### Calculated degree of spin polarisation near the Fermi level and net spin moment per atom for crystals that contain manganese

The following 8 crystals that contain manganese were calculated with PBEsol. The program was FLEUR MaX-R8.1. The table shows their degree of spin polarisation near the Fermi level and net spin moment per atom. A prior relaxation with PBE provided the crystal structures. The mean atomic mass depends only on the formula. It is therefore not an outcome of the calculations.

```
crystal	structure	mean atomic mass (u)	degree of spin polarisation (%)	net moment per atom (μB)
Mn3Co3Sn2	Amm2	72.4	37	1.41
Zr3Mn3Sn2	P-6m2	84.5	12	1.19
Mn3CoSi4	R3	42.0	13	0.19
MnMoP2	P-3m1	53.2	1	0.38
Sc3Mn3Sn2	P-6m2	67.1	35	1.05
MnSi	P2_13	41.5	43	0.46
Mn2P	P-62m	46.9	49	1.16
MnCoAs2	Pmn2_1	65.9	63	0.30
```

The degree of spin polarisation near the Fermi level reaches its maximum for MnCoAs2 and its minimum for MnMoP2. The two values are 63 % and 1 %. Knowing the degree of spin polarisation near the Fermi level of a crystal in this table does not tell us much about its mean atomic mass.